None of the values below were measured. The defect formation energy and density of states near the Fermi level of these 7 copper interstitials were calculated with PBEsol in Quantum ESPRESSO.

| crystal | crystal structure | defect | defect formation energy (eV) | DOS within 0.4 eV of the Fermi level (states/eV per atom) |
|---|---|---|---|---|
| RbTiPBr2 | P-6m2 | Cu interstitial, cell of 36 atoms | -0.336 | 0.307 |
| MgSnSb2 | R3m | Cu interstitial, cell of 29 atoms | -0.065 | 0.234 |
| Cu2As | P4/nmm | Cu interstitial, cell of 25 atoms | 0.953 | 0.305 |
| HfCu2P2 | P-3m1 | Cu interstitial, cell of 31 atoms | 1.153 | 0.188 |
| GeSn | P3m1 | Cu interstitial, cell of 25 atoms | 1.269 | 0.145 |
| Ga2PN | P3m1 | Cu interstitial, cell of 37 atoms | 1.534 | 0.082 |
| Si4GeC3 | Pmm2 | Cu interstitial, cell of 33 atoms | 2.586 | 0.102 |

The Cu interstitial in Si4GeC3 tops the list for defect formation energy with 2.586 eV, while the Cu interstitial in RbTiPBr2 comes last with -0.336 eV. Where the density of states near the Fermi level is higher, the defect formation energy is mostly lower. Not every pair fits. With a density of states near the Fermi level of 0.305 states/eV per atom, the Cu interstitial in Cu2As is ahead of the Cu interstitial in MgSnSb2 at 0.234 states/eV per atom, but its defect formation energy of 0.953 eV is higher than the -0.065 eV of the Cu interstitial in MgSnSb2. In density of states near the Fermi level, the Cu interstitial in RbTiPBr2 and the Cu interstitial in Cu2As hardly differ (0.307 states/eV per atom and 0.305 states/eV per atom), yet the defect formation energy of the Cu interstitial in RbTiPBr2 is -0.336 eV while that of the Cu interstitial in Cu2As is 0.953 eV. Only neutral defects are considered, and the energies count atoms as exchanged with the pure elements.